### Computed work function and density of states near the Fermi level of selected films with (001) faces

Below are the work function and density of states near the Fermi level of 11 films with (001) faces. They were calculated, not measured. The method was PBEsol, and the program was GPAW 26.7.0.

```
crystal,crystal structure,film,work function (eV),DOS within 0.2 eV of the Fermi level (states/eV per atom)
Ag(001),fcc,18.2 Å,4.409,0.3
Au(001),fcc,4.2 Å,5.454,0.3
TaC(001),rock salt,6.7 Å,3.603,0.3
ZnSnSb2(001),–,"14 Å, Sb at the surface",4.424,0.4
In3Ag2(001),–,"11 Å, Ag at the surface",4.273,0.5
LuYS2(001),–,"11 Å, Y at the surface",2.506,0.5
RhGe(001),P2_13,9.7 Å,4.571,0.5
Ti2PdSi2Ge(001),–,"9 Å, Pd at the surface",4.321,0.7
Ti3Ta2Si10(001),–,"11 Å, Ta at the surface",4.245,0.7
ZrHf2Si3(001),–,"8 Å, Zr at the surface",3.916,0.9
Ni2Pt4Mo3(001),–,"12 Å, Ni at the surface",5.149,1.1
```

No clear tendency links the work function to the density of states near the Fermi level here. Sorted by work function, the table starts with LuYS2(001) at 2.506 eV. It ends with Au(001) at 5.454 eV.